## Calculated effective hole mass and mean nearest-neighbour distance for single layers

This log entry collects the effective hole mass and mean nearest-neighbour distance of 13 single layers, calculated at the PBE level in GPAW.

| crystal | hole mass (mₑ) | mean nearest-neighbour distance (Å) |
|---|---|---|
| TiO2 | 2.13 | 1.98 |
| PbCl2 | 1.93 | 2.94 |
| PtSe2 | 1.80 | 2.53 |
| Mg2SiSe6S | 0.57 | 2.41 |
| Sn2SeS3 | 0.48 | 2.62 |
| In2BrCl | 0.45 | 2.93 |
| ZnBi2Te4 | 0.40 | 3.00 |
| ZrSn3S8 | 0.38 | 2.58 |
| Ga8TeSe3S4 | 0.28 | 2.45 |
| Ge3PbSe4 | 0.26 | 2.59 |
| Zr3TiS8 | 0.23 | 2.50 |
| Zr3Se5S | 0.19 | 2.64 |
| Ga2TeS | 0.18 | 2.46 |

Plotted against each other, effective hole mass and mean nearest-neighbour distance scatter without a clear trend in this set. Range of mean nearest-neighbour distance: from 1.98 Å for TiO2 up to 3.00 Å for ZnBi2Te4.